Table of density and maximum zone-centre phonon frequency without LO shift for crystals of space group R3 that contain tin

For 9 crystals of space group R3 that contain tin, the density and maximum zone-centre phonon frequency without LO shift were calculated with PET-OMat-S using UPET, and the results are collected below.

| crystal | density (g/cm³) | max. phonon at Γ, no LO shift (cm⁻¹) |
|---|---|---|
| Li2WSnO6 | 6.3 | 830.5 |
| Ge3Sn3N8 | 6.0 | 780.0 |
| TiMn2SnO6 | 5.2 | 622.5 |
| Si11Sn | 2.8 | 495.7 |
| Li2WSnS6 | 3.8 | 419.1 |
| Ti3Nb3SnSb | 7.5 | 250.1 |
| Zr3Nb3SnSb | 8.0 | 218.2 |
| Hf3Nb3SnSb | 10.8 | 217.4 |
| InAu4Sn | 13.7 | 169.8 |

Across the table, a higher density generally occurs with a lower maximum zone-centre phonon frequency without LO shift. Exceptions exist. One is Li2WSnO6, whose density of 6.3 g/cm³ is higher than the 2.8 g/cm³ of Si11Sn, while its maximum zone-centre phonon frequency without LO shift of 830.5 cm⁻¹ is higher than the 495.7 cm⁻¹ of Si11Sn.